## Mean nearest-neighbour distance, formation energy and transverse speed of sound calculated for crystals of four elements

For 9 crystals of four elements, the mean nearest-neighbour distance, formation energy and transverse speed of sound were obtained from PET-OMat-S calculations in UPET and are collected in the following table. Whether all of these crystals can actually be prepared is not shown by calculations of this type, and some of them exist only as theoretical structures.

| crystal | mean nearest-neighbour distance (Å) | formation energy (eV/atom) | transverse speed of sound (km/s) |
|---|---|---|---|
| Fe2Ni2Pd3Pt (Amm2) | 2.611 | −0.0994 | 2.539 |
| TaW2Si3Ge3 (I4mm) | 2.668 | −0.1559 | 3.577 |
| TaMnAlNi (F-43m) | 2.591 | −0.3301 | 2.600 |
| Y4MgScIr2 (R-3m) | 3.059 | −0.3507 | 1.765 |
| HfNb3Mo2C3 (P3m1) | 2.175 | −0.4177 | 3.138 |
| TiTaSi3Ge (C2) | 2.577 | −0.4521 | 3.878 |
| Zr2TiTaSi8 (C222) | 2.608 | −0.5050 | 4.222 |
| MgZn3CdSe5 (Imm2) | 2.524 | −0.7899 | 2.145 |
| HfTi2CN2 (Imm2) | 2.154 | −1.5133 | 4.455 |

A higher formation energy is generally accompanied by a larger mean nearest-neighbour distance, although the trend is not strict. An exception is found for Fe2Ni2Pd3Pt and Y4MgScIr2. The formation energy of Fe2Ni2Pd3Pt is higher (−0.0994 eV/atom against −0.3507 eV/atom), yet its mean nearest-neighbour distance is smaller (2.611 Å against 3.059 Å). Among the crystals considered, Fe2Ni2Pd3Pt has the highest formation energy, at −0.0994 eV/atom, while the lowest formation energy, −1.5133 eV/atom, is obtained for HfTi2CN2. Averaged over the 3 crystals that contain titanium, the formation energy is −0.8235 eV/atom. For the rest of the table, the average is −0.3573 eV/atom.